# Sheets that contain bromine and their calculated ionisation energy, electron affinity and minimum direct gap

Calculations with PBEsol in VASP provide the ionisation energy, electron affinity and minimum direct gap of the 6 sheets that contain bromine compiled below. Structural relaxation preceded the calculations and was carried out with PBE.

| crystal | ionisation energy (eV) | electron affinity (eV) | minimum direct gap (eV) |
|---|---|---|---|
| GaCuBr4 | 5.2 | 4.80 | 0.49 |
| HfBrN | 6.2 | 4.15 | 2.03 |
| GaAgBr4 | 6.2 | 4.79 | 1.44 |
| TiBrN | 6.3 | 5.77 | 0.54 |
| SnBrN | 6.3 | 5.02 | 1.40 |
| ZrBrN | 6.5 | 4.74 | 1.75 |

HfBrN has the largest minimum direct gap in the table (2.03 eV), and GaCuBr4 the smallest minimum direct gap (0.49 eV). Across the table, electron affinity and minimum direct gap tend to run in opposite directions: crystals with a larger electron affinity mostly have a smaller minimum direct gap. Comparing TiBrN with GaCuBr4 gives a counterexample. The electron affinity of TiBrN (5.77 eV) exceeds that of GaCuBr4 (4.80 eV), while the minimum direct gap of TiBrN (0.54 eV) is larger than that of GaCuBr4 (0.49 eV). Although the electron affinity of GaCuBr4 (4.80 eV) is close to that of GaAgBr4 (4.79 eV), the minimum direct gap is 0.49 eV for GaCuBr4 and 1.44 eV for GaAgBr4.